## Table of electronic permittivity and mean nearest-neighbour distance for crystals of two elements

The following 11 crystals of two elements are shown with electronic permittivity and mean nearest-neighbour distance. The calculations used PBE and were run in VASP.

```
crystal	structure	electronic relative permittivity	mean nearest-neighbour distance (Å)
ScAs	zinc blende	8.560	2.6504
ScP	zinc blende	8.138	2.5689
ScN	zinc blende	6.646	2.1196
MgS	P6_3mc	4.020	2.4631
SnO2	P3_121	3.651	1.9707
GeO2	P3_221	3.125	1.7656
CO2	P6_322	3.076	1.3880
GeO2	P4_32_12	2.901	1.7652
GeO2	P6_222	2.804	1.7505
LiBr	wurtzite	2.745	2.5519
NaCl	zinc blende	2.078	2.7033
```

ScAs has the highest electronic permittivity in the table, 8.560. NaCl has the lowest electronic permittivity, 2.078. No clear link between mean nearest-neighbour distance and electronic permittivity appears in these data.